# Table of surface energy, work function and mean nearest-neighbour distance for films that contain gold

The table below gives the surface energy, work function and mean nearest-neighbour distance of 7 films that contain gold, as calculated with PBEsol in Quantum ESPRESSO.

| crystal | crystal structure | film | surface energy (J/m²) | work function (eV) | mean nearest-neighbour distance (Å) |
|---|---|---|---|---|---|
| Mn2CoAu(110) | P4/mmm | 4.2 Å | 1.855 | 4.7 | 2.459 |
| AgAu(11-20) | WC type | 5.7 Å | 1.176 | 4.7 | 2.737 |
| Nb3Au2(001) | I4/mmm | 7.6 Å | 1.820 | 4.8 | 2.816 |
| In2Au(110) | antifluorite | 9.2 Å | 0.713 | 4.3 | 2.818 |
| CrAu3(111) | Cu3Au type | 9.3 Å | 1.140 | 5.1 | 2.823 |
| Au3Pd(111) | Cu3Au type | 7.0 Å | 1.168 | 5.4 | 2.827 |
| K2Au3(100) | Immm | 4.8 Å | 0.492 | 3.5 | 2.987 |

As a rule, the surface energy and the mean nearest-neighbour distance move in opposite directions in this table, although individual crystals may depart from this. Compare Au3Pd(111) and In2Au(110): the surface energy is higher for Au3Pd(111) (1.168 J/m² against 0.713 J/m²), whereas the mean nearest-neighbour distance of Au3Pd(111) is larger (2.827 Å against 2.818 Å). This does not follow the tendency. The values of surface energy lie between 0.492 J/m², found for K2Au3(100), and 1.855 J/m², found for Mn2CoAu(110).